How crystals of space group Cm that contain phosphorus compare in density, maximum zone-centre phonon frequency without LO shift and volume per atom

The table below lists the density, maximum zone-centre phonon frequency without LO shift and volume per atom of 7 crystals of space group Cm that contain phosphorus, all calculated with GFN1-xTB in tblite.

```json
[
  {"crystal": "In5As4P", "density (g/cm³)": 5.413, "max. phonon at Γ, no LO shift (cm⁻¹)": 330, "volume per atom (Å³)": 27.75},
  {"crystal": "Ga8SbP7", "density (g/cm³)": 4.008, "max. phonon at Γ, no LO shift (cm⁻¹)": 338, "volume per atom (Å³)": 23.21},
  {"crystal": "In8SbP7", "density (g/cm³)": 4.764, "max. phonon at Γ, no LO shift (cm⁻¹)": 344, "volume per atom (Å³)": 27.39},
  {"crystal": "Al4Ga4P7N", "density (g/cm³)": 3.087, "max. phonon at Γ, no LO shift (cm⁻¹)": 415, "volume per atom (Å³)": 20.76},
  {"crystal": "Al4SbP3", "density (g/cm³)": 3.037, "max. phonon at Γ, no LO shift (cm⁻¹)": 421, "volume per atom (Å³)": 22.05},
  {"crystal": "Al8SbP7", "density (g/cm³)": 2.642, "max. phonon at Γ, no LO shift (cm⁻¹)": 434, "volume per atom (Å³)": 21.78},
  {"crystal": "AlB3As2P2", "density (g/cm³)": 3.860, "max. phonon at Γ, no LO shift (cm⁻¹)": 700, "volume per atom (Å³)": 14.59}
]
```

A higher maximum zone-centre phonon frequency without LO shift mostly comes with a smaller volume per atom. Compare In8SbP7 with Ga8SbP7. In8SbP7 has a higher maximum zone-centre phonon frequency without LO shift, 344 cm⁻¹ against 338 cm⁻¹, and still its volume per atom, at 27.39 Å³, is larger than that of Ga8SbP7, at 23.21 Å³. AlB3As2P2 has the highest maximum zone-centre phonon frequency without LO shift in the table, at 700 cm⁻¹, and In5As4P the lowest, at 330 cm⁻¹.